Crystals with the Heusler structure that contain copper: calculated density of states near the Fermi level, lattice parameter a and Fermi velocity

For 10 crystals with the Heusler structure that contain copper, the table reports density of states near the Fermi level, lattice parameter a and Fermi velocity as obtained from calculations with LDA. These calculations were carried out in Quantum ESPRESSO. Mean atomic masses are fixed by the composition. They do not depend on the calculations.

| crystal | DOS within 0.2 eV of the Fermi level (states/eV per atom) | mean atomic mass (u) | a (Å) | mean Fermi velocity (×10⁵ m/s) |
|---|---|---|---|---|
| AlCu2Ru | 0.575 | 64 | 5.7981 | 3.90 |
| TiInCu2 | 0.466 | 72 | 6.0900 | 4.55 |
| ScAlCu2 | 0.383 | 50 | 6.0481 | 5.74 |
| Li2CuAs | 0.295 | 38 | 5.8303 | 6.06 |
| ZrInCu2 | 0.318 | 83 | 6.2682 | 7.07 |
| HfAlCu2 | 0.292 | 83 | 6.0671 | 7.79 |
| NiCu2Sn | 0.400 | 76 | 5.9062 | 7.88 |
| Al2CuRh | 0.342 | 55 | 5.8871 | 8.60 |
| LiCu2Ge | 0.221 | 52 | 5.7211 | 11.11 |
| CdCu2Pb | 0.306 | 112 | 6.4508 | 11.22 |

Of the crystals listed, CdCu2Pb has the largest lattice parameter a, at 6.4508 Å. The smallest lattice parameter a belongs to LiCu2Ge, at 5.7211 Å. Crystals with a larger lattice parameter a tend to have a higher mean atomic mass. ScAlCu2 runs against this tendency when compared with AlCu2Ru. Its lattice parameter a is larger, with 6.0481 Å as opposed to 5.7981 Å. Its mean atomic mass, however, is lower, with 50 u as opposed to 64 u. Another exception involves Li2CuAs and LiCu2Ge. Here Li2CuAs has a larger lattice parameter a, 5.8303 Å versus 5.7211 Å. Its mean atomic mass of 38 u is still lower than the 52 u of LiCu2Ge. The lattice parameter a is almost identical for ScAlCu2 (6.0481 Å) and HfAlCu2 (6.0671 Å). The mean atomic mass, by contrast, is 50 u for ScAlCu2 and 83 u for HfAlCu2.